### Crystals with the rutile structure, calculated density of states near the Fermi level, formation energy and lattice parameter c

Below are density of states near the Fermi level, formation energy and lattice parameter c of 11 crystals with the rutile structure. All values were calculated in VASP 6.6.1 with r2SCAN.

| crystal | DOS within 0.2 eV of the Fermi level (states/eV per atom) | formation energy (eV/atom) | c (Å) |
|---|---|---|---|
| CaGe2 | 0.279 | 0.051 | 6.12 |
| IrSe2 | 1.131 | −0.118 | 3.90 |
| IrS2 | 0.869 | −0.278 | 3.70 |
| RuS2 | 0.353 | −0.380 | 3.65 |
| TiSe2 | 0.130 | −1.163 | 3.58 |
| AuO2 | 0.277 | 0.072 | 3.40 |
| SbO2 | 0.303 | −1.301 | 3.35 |
| Zr2N | 0.428 | −1.421 | 3.30 |
| RhO2 | 0.619 | −0.996 | 3.09 |
| TiH2 | 0.295 | −0.332 | 3.03 |
| Ru2N | 0.847 | 0.382 | 2.80 |

CaGe2 has the largest lattice parameter c (6.12 Å), Ru2N the smallest lattice parameter c (2.80 Å). The formation energy does not follow the lattice parameter c in any clear way here.